## Lead-doped crystals that contain nitrogen: change in volume per atom, substitution energy, distance to the site's neighbours and maximum gap near the Fermi level

This table holds calculated values of the change in volume per atom, substitution energy, distance to the site's neighbours and maximum gap near the Fermi level for 6 lead-doped crystals that contain nitrogen. All calculations used PBE and were run in the unnamed code.

| crystal | crystal structure | defect | change in volume (%) | substitution energy (eV) | mean distance to neighbours (Å) | max. gap near the Fermi level (eV) |
|---|---|---|---|---|---|---|
| Y3In2N5 | R-3m | Pb-doped, cell of 30 atoms | 1.9 | 2.0 | 2.518 | 0.625 |
| Sc3In2N5 | C2/m | Pb-doped, cell of 30 atoms | 2.0 | 2.4 | 2.425 | 0.696 |
| GaN | zinc blende | Pb-doped, cell of 54 atoms | 2.3 | 4.3 | 2.212 | 1.124 |
| AlGa5N6 | P3m1 | Pb-doped, cell of 48 atoms | 2.6 | 4.5 | 2.220 | 1.239 |
| AlGaB4N6 | Cm | Pb-doped, cell of 72 atoms | 3.2 | 9.9 | 2.111 | 1.785 |
| AlGa2N3 | P6_3mc | Pb-doped, cell of 36 atoms | 3.3 | 4.2 | 2.280 | 1.115 |

If you rank the crystals by the substitution energy and then by the maximum gap near the Fermi level, you get the same list both times. The 3 crystals that contain aluminium have a mean maximum gap near the Fermi level of 1.380 eV, the others one of 0.815 eV.

Only neutral defects are considered, and any atom added or removed is exchanged with its pure element.